Band gap, volume per atom and elastic constant C11 of crystals with the half-Heusler structure

Here we have 7 crystals with the half-Heusler structure, and the table gives their band gap, volume per atom and elastic constant C11 as we calculate them with PBE in SIESTA 5.4.2.

```
crystal  band gap (eV)  volume per atom (Å³)  C11 (GPa)
LiMgSn             0.0                22.714       44.5
NaLiSe             2.5                23.065       51.5
MnHgSi             0.0                20.359       72.3
NaInO              0.0                19.434       90.9
TiPdSi             0.7                16.997      194.9
ZrPtGe             1.2                19.962      210.2
CoPtSi             0.0                14.012      337.6
```

If we compare any two crystals, the one with the larger volume per atom most often has the lower elastic constant C11. Compare NaLiSe with LiMgSn. With 23.065 Å³ against 22.714 Å³, NaLiSe has the larger volume per atom, yet its elastic constant C11 of 51.5 GPa comes out higher than the 44.5 GPa we find for LiMgSn.